## Calculated density and mean nearest-neighbour distance of crystals that contain iridium

Listed below are the density and mean nearest-neighbour distance of 16 crystals that contain iridium, as calculated in the unnamed code with r2SCAN.

| crystal | structure | density (g/cm³) | mean nearest-neighbour distance (Å) |
|---|---|---|---|
| Sc3Al3Ga2Ir | P-62m | 5.753 | 2.66 |
| LiSc2Ir | Heusler | 6.933 | 2.82 |
| NiIrSi4 | R-3m | 7.095 | 2.36 |
| Ni3IrSi4 | Pmc2_1 | 7.926 | 2.30 |
| Al12Ni2Rh6IrRu3 | Fmm2 | 8.267 | 2.54 |
| Al3NiIrRu | P4mm | 9.336 | 2.53 |
| NiPdIr2Si4 | Pm | 9.827 | 2.37 |
| Ni3PdIr4Si5Ge3 | Pm | 10.393 | 2.38 |
| Th2LaCd3Ir3 | Amm2 | 12.366 | 2.87 |
| In3Ir2 | P-3m1 | 12.456 | 2.73 |
| ZnAlIr4B4 | C2/m | 13.413 | 2.24 |
| Ir2SiGe | Pmm2 | 14.173 | 2.48 |
| Ir4SiGe3 | R3 | 14.817 | 2.52 |
| Ir2B | antifluorite | 17.620 | 2.30 |
| ThIr5 | P6/mmm | 18.750 | 2.72 |
| IrW7 | Pm-3 | 19.443 | 2.58 |

For the crystals considered here, the mean nearest-neighbour distance and the density vary largely independently of each other. Although the mean nearest-neighbour distance of Al3NiIrRu (2.53 Å) is close to that of Ir4SiGe3 (2.52 Å), the two differ markedly in density, with 9.336 g/cm³ and 14.817 g/cm³.

The mean density is 8.807 g/cm³ for the 6 crystals that contain nickel and 13.572 g/cm³ for those that do not. The highest density in the table belongs to IrW7, at 19.443 g/cm³, while the lowest is that of Sc3Al3Ga2Ir, at 5.753 g/cm³.